### Crystals of three elements: maximum zone-centre phonon frequency without LO shift, elastic constant C12 and elastic constant C33

We calculated the maximum zone-centre phonon frequency without LO shift, elastic constant C12 and elastic constant C33 of 8 crystals of three elements. The method was PET-MAD-S 1.6, and the runs were done in UPET.

| crystal | structure | max. phonon at Γ, no LO shift (cm⁻¹) | C12 (GPa) | C33 (GPa) |
|---|---|---|---|---|
| Zn2AsI | R-3m | 145.7 | 41 | 92 |
| KTe2Se6 | R-3m | 186.9 | 22 | 42 |
| LiInSe2 | P3m1 | 387.6 | 29 | 45 |
| ReWS6 | P4/mmm | 484.9 | 62 | 291 |
| TaNbC2 | P4/mmm | 515.1 | 232 | 575 |
| ZrNbN2 | P3m1 | 527.2 | 143 | 327 |
| Hf5CN4 | R-3m | 591.5 | 117 | 364 |
| ScInO3 | P6_3/mmc | 685.5 | 173 | 254 |

ScInO3 has the highest maximum zone-centre phonon frequency without LO shift here, 685.5 cm⁻¹. Zn2AsI has the lowest, 145.7 cm⁻¹. Put the maximum zone-centre phonon frequency without LO shift next to the elastic constant C12. Where the maximum zone-centre phonon frequency without LO shift is higher, the elastic constant C12 is mostly higher as well. Compare Hf5CN4 with TaNbC2. The maximum zone-centre phonon frequency without LO shift is 591.5 cm⁻¹ for Hf5CN4 and 515.1 cm⁻¹ for TaNbC2. The elastic constant C12 is 117 GPa for Hf5CN4 and 232 GPa for TaNbC2. So here the trend breaks, since the elastic constant C12 of Hf5CN4 is lower.